The table below lists elastic constant C13, elastic constant C44 and elastic constant C12 for 7 crystals of space group P3m1, calculated with LDA in CP2K 2026.2.

```
crystal    C13 (GPa)  C44 (GPa)  C12 (GPa)
B2PN           58.22     177.56       88.5
GaB2SbAs2      39.63      67.53       47.5
Ge2SnS3        38.22      46.56       28.9
Ge2SnSe3       34.38      42.97       26.7
Ge2SnTe3       26.24      39.90       19.8
Ge2Sn          26.90      36.72       34.3
PTeI           15.52      14.50       21.8
```

Elastic constant C12 generally follows elastic constant C13: crystals whose elastic constant C13 is higher mostly have a higher elastic constant C12. An exception: Ge2SnS3 has an elastic constant C13 of 38.22 GPa against 26.90 GPa for Ge2Sn, so the higher value, but an elastic constant C12 of 28.9 GPa against 34.3 GPa, which is lower. At the top of the elastic constant C12 range is B2PN with 88.5 GPa. At the bottom is Ge2SnTe3 with 19.8 GPa. Replacing one element by the next heavier one in its group lowers elastic constant C12 each time: Ge2SnS3 28.9 GPa, Ge2SnSe3 26.7 GPa, Ge2SnTe3 19.8 GPa.